For 6 crystals that contain aluminium, the table gives the band gap and effective electron mass. The values come from calculations with mBJ, carried out in VASP. A separate relaxation with r2SCAN supplied the crystal structures. Unlike the other columns, the mean atomic mass requires no calculation beyond the formula. The calculations leave open whether each of these crystals can be made. Some exist only as proposals on paper.

```
crystal      structure  band gap (eV)  mean atomic mass (u)  electron mass (mₑ)
Cs2NaAlF6        Fm-3m          10.34                    43               0.766
Zn2AlGa3O8        R-3m           4.85                    35               0.365
Al2GaB3N6         P3m1           4.60                    20               0.702
La2ScAlO6        P-6m2           4.45                    45               1.224
LiAl3As2Se2      P-4m2           2.66                    49               0.413
AlInCd2O5     P6_3/mmc           1.86                    50               0.305
```

The band gap and the mean atomic mass broadly run in opposite directions. Cs2NaAlF6 and Al2GaB3N6 form an exception. The band gap of Cs2NaAlF6 (10.34 eV) is larger than that of Al2GaB3N6 (4.60 eV). Even so, the mean atomic mass of Cs2NaAlF6 (43 u) is higher than that of Al2GaB3N6 (20 u).